Crystals that contain tin: minimum direct gaps

Please find below the minimum direct gaps of 19 crystals that contain tin, which I calculated with evGW0@r2SCAN in VASP 6.6.1. The crystal structures had been relaxed beforehand with r2SCAN. Unlike the other columns, the mean atomic mass is taken from the formula rather than from the calculations.

```json
[
  {"crystal": "ZnAu2SnSe3S", "structure": "Cm", "minimum direct gap (eV)": 0.5, "mean atomic mass (u)": 105.9},
  {"crystal": "MgSnPbSe3", "structure": "P3m1", "minimum direct gap (eV)": 0.7, "mean atomic mass (u)": 97.9},
  {"crystal": "ZnAg2SnSe3S", "structure": "Cm", "minimum direct gap (eV)": 0.7, "mean atomic mass (u)": 83.6},
  {"crystal": "Si4Sn", "structure": "C2/m", "minimum direct gap (eV)": 1.0, "mean atomic mass (u)": 46.2},
  {"crystal": "Zn2Sn2As3P", "structure": "C2", "minimum direct gap (eV)": 1.0, "mean atomic mass (u)": 78.0},
  {"crystal": "ZnAg2SnS4", "structure": "Ama2", "minimum direct gap (eV)": 1.0, "mean atomic mass (u)": 66.0},
  {"crystal": "MgSnPbS3", "structure": "P3m1", "minimum direct gap (eV)": 1.0, "mean atomic mass (u)": 74.4},
  {"crystal": "PtSnSe4", "structure": "Imma", "minimum direct gap (eV)": 1.1, "mean atomic mass (u)": 104.9},
  {"crystal": "SiSn", "structure": "zinc blende", "minimum direct gap (eV)": 1.4, "mean atomic mass (u)": 73.4},
  {"crystal": "TaIrSn", "structure": "half-Heusler", "minimum direct gap (eV)": 2.3, "mean atomic mass (u)": 164.0},
  {"crystal": "Hf3SnO8", "structure": "Cmmm", "minimum direct gap (eV)": 3.8, "mean atomic mass (u)": 65.2},
  {"crystal": "SrCaSn2O6", "structure": "P4/mmm", "minimum direct gap (eV)": 3.9, "mean atomic mass (u)": 46.1},
  {"crystal": "Ba3HfSnO7", "structure": "I4mm", "minimum direct gap (eV)": 5.2, "mean atomic mass (u)": 68.4},
  {"crystal": "Ba2TiSnO6", "structure": "Fm-3m", "minimum direct gap (eV)": 5.3, "mean atomic mass (u)": 53.7},
  {"crystal": "Sr3HfSnO7", "structure": "I4mm", "minimum direct gap (eV)": 5.6, "mean atomic mass (u)": 56.0},
  {"crystal": "Ca3HfSnO7", "structure": "I4mm", "minimum direct gap (eV)": 5.6, "mean atomic mass (u)": 44.1},
  {"crystal": "Ba2ZrSnO6", "structure": "Fm-3m", "minimum direct gap (eV)": 6.4, "mean atomic mass (u)": 58.1},
  {"crystal": "Si3SnO8", "structure": "Cmmm", "minimum direct gap (eV)": 6.4, "mean atomic mass (u)": 27.6},
  {"crystal": "Li2SnF6", "structure": "P321", "minimum direct gap (eV)": 10.7, "mean atomic mass (u)": 27.4}
]
```

Crystals with a larger minimum direct gap tend, on the whole, to have a lower mean atomic mass. An exception can be seen in Ba3HfSnO7, whose minimum direct gap (5.2 eV) is larger than that of Si4Sn (1.0 eV), while its mean atomic mass (68.4 u) is higher than that of Si4Sn (46.2 u). A further exception concerns TaIrSn and Zn2Sn2As3P: TaIrSn has the larger minimum direct gap of the two (2.3 eV against 1.0 eV), yet its mean atomic mass is higher than that of Zn2Sn2As3P (164.0 u against 78.0 u). Averaged over the 8 crystals that contain oxygen, the minimum direct gap is 5.3 eV. For the remaining crystals it is 1.9 eV.